## A table of lattice parameter b and mean nearest-neighbour distance for crystals of space group Pm that contain selenium

In this example, VASP and PBE+D3(BJ) were used to calculate the lattice parameter b and mean nearest-neighbour distance for 9 crystals of space group Pm that contain selenium, and the results are collected in the table below.

```
crystal      b (Å)  mean nearest-neighbour distance (Å)
Sb2As2Te5Se   4.12                                 2.85
Sn4Te2Se3S3   3.82                                 2.69
ZrSnSe3S      3.74                                 2.62
YTaSe5S       3.61                                 2.55
ZrMoTe2Se2    3.54                                 2.65
TiVSe3S       3.35                                 2.43
Nb2SeS3       3.33                                 2.48
Ti2Re2TeSe7   3.29                                 2.54
NbRe3Se4S4    3.16                                 2.44
```

- As a general pattern, the mean nearest-neighbour distance tends to be larger where the lattice parameter b is larger. Some crystals may not follow it.
- Looking closely, TiVSe3S and Ti2Re2TeSe7 do not fit the pattern. The lattice parameter b is 3.35 Å for TiVSe3S and 3.29 Å for Ti2Re2TeSe7, while the mean nearest-neighbour distance is 2.43 Å for TiVSe3S and 2.54 Å for Ti2Re2TeSe7, so the mean nearest-neighbour distance of TiVSe3S is smaller.
- Looking down the column, Sb2As2Te5Se has the largest mean nearest-neighbour distance in the table (2.85 Å), while TiVSe3S has the smallest (2.43 Å).